Crystals of the CsCl type: computed elastic constant C12, formation energy and mean nearest-neighbour distance

For 11 crystals of the CsCl type, the elastic constant C12, formation energy and mean nearest-neighbour distance were calculated with PET-OMAD-S using UPET 0.3.1, and the results are collected in the following table.

```
crystal  C12 (GPa)  formation energy (eV/atom)  mean nearest-neighbour distance (Å)
HfRu         107.9                     -0.7764                               2.7771
YIr          128.8                     -0.7562                               2.9301
MgPd         100.3                     -0.6994                               2.7226
LaHg          57.1                     -0.6583                               3.3229
BePd         142.2                     -0.6310                               2.4234
LaZn          53.1                     -0.3520                               3.1846
LiPb          25.4                     -0.2969                               3.0388
AlCu         123.4                     -0.1613                               2.5593
ZnCu         120.9                     -0.1064                               2.5194
TiCu         130.3                     -0.0440                               2.6291
InAg          69.3                      0.0399                               2.9660
```

Where the mean nearest-neighbour distance is larger, the elastic constant C12 is mostly lower. For YIr and MgPd the tendency does not hold. With 2.9301 Å, the mean nearest-neighbour distance of YIr is larger than the 2.7226 Å of MgPd, yet its elastic constant C12, 128.8 GPa, is higher than 100.3 GPa. Another counterexample is provided by LaHg and LiPb. With 3.3229 Å, LaHg has a larger mean nearest-neighbour distance than LiPb, which has 3.0388 Å, but the elastic constant C12 of LaHg, 57.1 GPa, is higher than that of LiPb, 25.4 GPa. Close in mean nearest-neighbour distance (2.9301 Å and 2.9660 Å), the crystals YIr and InAg are far apart in elastic constant C12, at 128.8 GPa and 69.3 GPa.